Calculated mean nearest-neighbour distance, formation energy, density and lattice thermal conductivity at 300 K: crystals of space group Imm2

For 6 crystals of space group Imm2, we calculated the mean nearest-neighbour distance, formation energy, density and lattice thermal conductivity at 300 K with PET-OMAD-S+D3(BJ), using UPET. The results are collected in the table.

```
crystal    mean nearest-neighbour distance (Å)  formation energy (eV/atom)  density (g/cm³)  lattice thermal conductivity at 300 K (W/(m K))
AlGaInSb3                                 2.66                     -0.0192            5.394                                             9.73
Zn3Te2Se                                  2.48                     -0.3985            5.846                                            12.00
AlGaInAs3                                 2.47                     -0.2363            5.077                                            13.89
Al2InP3                                   2.37                     -0.3897            3.388                                            26.66
AlGaInP3                                  2.38                     -0.3317            3.955                                            29.74
Al2GaP3                                   2.34                     -0.4634            3.023                                            37.30
```

The formation energy ranges from -0.4634 eV/atom for Al2GaP3 to -0.0192 eV/atom for AlGaInSb3. As a tendency, a crystal with a higher formation energy also has a larger mean nearest-neighbour distance. AlGaInP3 and Zn3Te2Se go against this tendency. The formation energy is -0.3317 eV/atom for AlGaInP3 and -0.3985 eV/atom for Zn3Te2Se, so it is higher for AlGaInP3, but the mean nearest-neighbour distance of AlGaInP3 is smaller: 2.38 Å compared with 2.48 Å. The series AlGaInP3 -0.3317 eV/atom, AlGaInAs3 -0.2363 eV/atom, AlGaInSb3 -0.0192 eV/atom replaces one element by the next one down its group, and each replacement raises the formation energy.

Calculations of this kind do not tell us whether all of these crystals can be made. Some of them exist only on paper.